# Crystals that contain tellurium: calculated densities

This table gives the densities of 14 crystals that contain tellurium, as obtained from optPBE-vdW calculations carried out in VASP. The column with the mean atomic mass contains no calculated values. These follow from the formula of each crystal.

```
crystal     structure  mean atomic mass (u)  density (g/cm³)
Pb3Te2Se        P-3m1                   159             7.77
La2BiTe      I4_1/amd                   154             7.11
WTe2              R3m                   146             8.94
W3Te4S2            P1                   125             8.38
ScInGe2Te5       P3m1                   105             5.73
Sn3TeSe5           R3                    98             5.61
Zn2AlAgTe4      I-42m                    97             5.22
SiTe2            Ibam                    94             4.29
SrCa2Te3         C2/c                    92             4.41
InCuTeS            Cc                    85             5.28
ZrMoTe2S2       P-6m2                    84             5.95
Mg5CdTe6         P31m                    83             3.97
Sn2TeS3          R-3m                    77             4.71
In2Cu2TeS3         C2                    73             4.95
```

In most cases, a higher mean atomic mass goes together with a higher density. A comparison of Zn2AlAgTe4 with ZrMoTe2S2 runs against this tendency: Zn2AlAgTe4 has a higher mean atomic mass (97 u against 84 u), and yet its density, 5.22 g/cm³, is lower than the 5.95 g/cm³ of ZrMoTe2S2.

The lower density of Zn2AlAgTe4 comes from the room its atoms take up: the volume per atom is 30.9 Å³, while that of ZrMoTe2S2 is 23.6 Å³. As density is mean atomic mass over volume per atom, this outweighs the heavier atoms of Zn2AlAgTe4. SiTe2 and In2Cu2TeS3 are likewise an exception, since SiTe2 has the higher mean atomic mass, 94 u compared with 73 u, but a density that is lower: 4.29 g/cm³ compared with 4.95 g/cm³. SiTe2 is less dense than In2Cu2TeS3 despite its heavier atoms. The reason is the volume per atom, 36.5 Å³ compared with 24.3 Å³, and because density is mean atomic mass divided by this volume, nothing else is needed to explain it. Among the crystals in the table, WTe2 has the highest density (8.94 g/cm³) and Mg5CdTe6 has the lowest density (3.97 g/cm³).